For this sheet I ran WC calculations in FLEUR MaX-R8.1 on 9 crystals of two elements. The table gives the resulting density of states near the Fermi level, Drude plasma energy and Fermi velocity. All structures were first relaxed with PBEsol, and I used them as they were. I did not calculate the mean atomic mass. It is fixed by the chemical formula alone.

| crystal | structure | DOS within 0.2 eV of the Fermi level (states/eV per atom) | Drude plasma energy (eV) | mean Fermi velocity (×10⁵ m/s) | mean atomic mass (u) |
|---|---|---|---|---|---|
| LaHg | CsCl type | 1.379 | 4.878 | 3.532 | 170 |
| LaMg | CsCl type | 0.986 | 3.822 | 3.738 | 82 |
| BaCd | CsCl type | 0.708 | 4.674 | 6.332 | 125 |
| YAu | CsCl type | 0.606 | 5.398 | 6.040 | 143 |
| YCu | CsCl type | 0.580 | 5.268 | 5.843 | 76 |
| LuAu | CsCl type | 0.479 | 5.870 | 7.191 | 186 |
| LaH2 | fluorite | 0.318 | 3.955 | 5.083 | 47 |
| CdAg | CsCl type | 0.250 | 9.249 | 14.614 | 110 |
| LuH2 | fluorite | 0.193 | 5.116 | 7.167 | 59 |

The Drude plasma energy ranges from 3.822 eV for LaMg up to 9.249 eV for CdAg. Crystals with a higher Fermi velocity mostly have a higher Drude plasma energy as well. Not every pair follows this. For BaCd the Fermi velocity is 6.332 ×10⁵ m/s and for YCu it is 5.843 ×10⁵ m/s, so BaCd has the higher Fermi velocity, yet the Drude plasma energy of BaCd, 4.674 eV, is lower than that of YCu, 5.268 eV. Averaged over the 3 crystals that contain lanthanum, the Drude plasma energy is 4.218 eV. The remaining crystals average 5.929 eV.